I calculated the lattice parameter b, density and volume per atom of 9 crystals of space group Immm that contain oxygen with AM05, running SIESTA, and set out the values in the table below. The column of mean atomic masses stands apart from the others: its values follow from the composition alone.

| crystal | mean atomic mass (u) | b (Å) | density (g/cm³) | volume per atom (Å³) |
|---|---|---|---|---|
| K2PbO2 | 63.5 | 5.327 | 4.556 | 23.134 |
| TaNbO5 | 50.6 | 7.712 | 6.090 | 13.783 |
| Y2TaNbO8 | 48.3 | 6.894 | 6.090 | 13.172 |
| K2SnO2 | 45.8 | 5.323 | 3.670 | 20.714 |
| VSn3O8 | 44.6 | 6.689 | 6.224 | 11.897 |
| Sc2TaNbO8 | 41.0 | 6.645 | 5.762 | 11.810 |
| HfTi3O8 | 37.5 | 6.550 | 5.729 | 10.871 |
| K2ZnO2 | 35.1 | 5.264 | 3.325 | 17.536 |
| V3SnO8 | 33.3 | 6.454 | 5.324 | 10.385 |

By and large, lattice parameter b and density move in the same direction in this table. I note an exception in TaNbO5 and VSn3O8. Although TaNbO5 has a larger lattice parameter b (7.712 Å) than VSn3O8 (6.689 Å), its density of 6.090 g/cm³ is lower than the 6.224 g/cm³ found for VSn3O8.

Although the lattice parameter b of K2PbO2 (5.327 Å) is close to that of K2ZnO2 (5.264 Å), their densities differ markedly, at 4.556 g/cm³ and 3.325 g/cm³. Of the crystals in the table, TaNbO5 has the largest lattice parameter b, 7.712 Å, and K2ZnO2 the smallest, 5.264 Å.